The table lists minimum direct gaps for 12 crystals of two elements, calculated with TPSS in VASP. The structures used here were relaxed with r2SCAN in advance. Mean atomic masses are fixed by the formulas and need no calculation.

```
crystal  structure  minimum direct gap (eV)  mean atomic mass (u)
Y2O3          R-3c                     4.74                    45
RuSi         P2_13                     0.35                    65
SnO2      I4_1/amd                     2.21                    50
GeO2          Pccn                     3.56                    35
GeC           R-3m                     1.70                    42
RuS2          Pnnm                     1.57                    55
ZrO2      I4_1/amd                     4.28                    41
Y2O3          Pnma                     2.83                    45
GeN2          Pa-3                     3.12                    34
SiO2        P3_221                     6.54                    20
OsS2          Pnnm                     0.75                    85
GeO2        rutile                     1.87                    35
```

Of all entries, SiO2 has the largest minimum direct gap (6.54 eV) and RuSi the smallest (0.35 eV). As minimum direct gap rises, mean atomic mass mostly falls.

Y2O3 (R-3c) and GeO2 (rutile) break the pattern. The minimum direct gap of Y2O3 (R-3c) is larger (4.74 eV against 1.87 eV), but its mean atomic mass is higher (45 u against 35 u). SnO2 likewise runs against the trend. Its minimum direct gap of 2.21 eV is larger than the 1.70 eV of GeC, while its mean atomic mass of 50 u is higher than the 42 u of GeC. For the 7 crystals that contain oxygen, the mean minimum direct gap comes to 3.72 eV. The remaining crystals give 1.50 eV.